**Computed mean nearest-neighbour distance, band gap, density and formation energy: crystals that contain lithium**

In the table, 11 crystals that contain lithium are given with their mean nearest-neighbour distance, band gap, density and formation energy, which were obtained from revPBE+D3(BJ) calculations in CP2K.

```
crystal	structure	mean nearest-neighbour distance (Å)	band gap (eV)	density (g/cm³)	formation energy (eV/atom)
LiS3N	R-3c	1.842	0.0	2.46	-0.1450
Li3InSe2	Cmme	2.467	0.0	2.74	-0.6089
CsLiCl2	P4/nmm	2.690	5.5	3.03	-2.0945
Cs2Li2BrCl3	P-4m2	2.710	5.0	3.20	-2.0478
CsLiBrCl	P4/nmm	2.714	4.5	3.35	-2.0072
Cs2LiInCl6	P4/mmm	2.738	0.7	3.39	-1.7896
Cs2Li2Br3Cl	P4mm	2.779	4.5	3.53	-1.9698
CsLiBr2	P4/nmm	2.845	4.5	3.71	-1.9362
Cs2LiAsBr6	P4/mmm	2.850	0.0	4.26	-1.4281
Cs2LiBiBr6	P4/mmm	2.989	0.4	4.38	-1.5481
Cs2LiInI6	P4/mmm	3.156	0.0	4.48	-1.4152
```

The sequence of crystals by density is reproduced exactly in their sequence by mean nearest-neighbour distance. Of all crystals in the table, LiS3N has the smallest mean nearest-neighbour distance (1.842 Å) and Cs2LiInI6 the largest (3.156 Å).

Band gaps from revPBE+D3(BJ) are, as a rule, smaller than those obtained in measurements.